**Crystals that contain gallium: band gap and formation energy**

This brief covers 15 crystals that contain gallium. The band gap and formation energy in the table come from my PBEsol calculations in Quantum ESPRESSO 7.5. Unlike the other columns, the mean atomic mass follows from the formula alone.

```
crystal        structure  mean atomic mass (u)  band gap (eV)  formation energy (eV/atom)
Sc2Ga3InN6            R3                  41.5          1.901                       -0.83
Ga3In3Sb3AsP2         Pm                  88.0          0.000                       -0.14
AlGaAg6F12          R-3m                  48.6          0.598                       -1.68
Ga4Sb3As             R3m                  89.9          0.000                       -0.14
Al2Ga4As3P3         P3m1                  54.2          0.760                       -0.39
Al2Ga6SbAs7         P3m1                  69.9          0.000                       -0.29
Ga2PN             Pmn2_1                  46.1          0.000                       -0.30
Ga4N               Pm-3m                  58.6          0.000                        0.36
GaIn4B3Sb8          P3m1                  96.0          0.000                        0.32
GaAgHg2O4           P2/m                  80.3          0.000                       -0.72
AlGa4InAs5P           Cm                  68.9          0.509                       -0.32
Al2Ga3InP6          P3m1                  47.0          1.017                       -0.41
Ga3AsP2               Cc                  57.7          1.322                       -0.37
ScGa2N3             Immm                  37.7          1.668                       -0.78
GaIn2SbAsP            Pm                  87.8          0.000                       -0.12
```

The formation energy and the band gap tend to move in opposite directions in this table. Compare AlGa4InAs5P with GaAgHg2O4: AlGa4InAs5P has the higher formation energy (-0.32 eV/atom versus -0.72 eV/atom), but a band gap (0.509 eV) that is larger than that of GaAgHg2O4 (0.000 eV). Likewise, Ga3AsP2 and AlGaAg6F12 do not follow the pattern. The higher formation energy belongs to Ga3AsP2 (-0.37 eV/atom vs. -1.68 eV/atom for AlGaAg6F12), while the band gap of Ga3AsP2, 1.322 eV, is larger than that of AlGaAg6F12, 0.598 eV. The formation energy is highest for Ga4N and lowest for AlGaAg6F12, at 0.36 eV/atom and -1.68 eV/atom respectively. For the 5 entries that contain antimony, the mean formation energy comes to -0.07 eV/atom. For the others it is -0.54 eV/atom.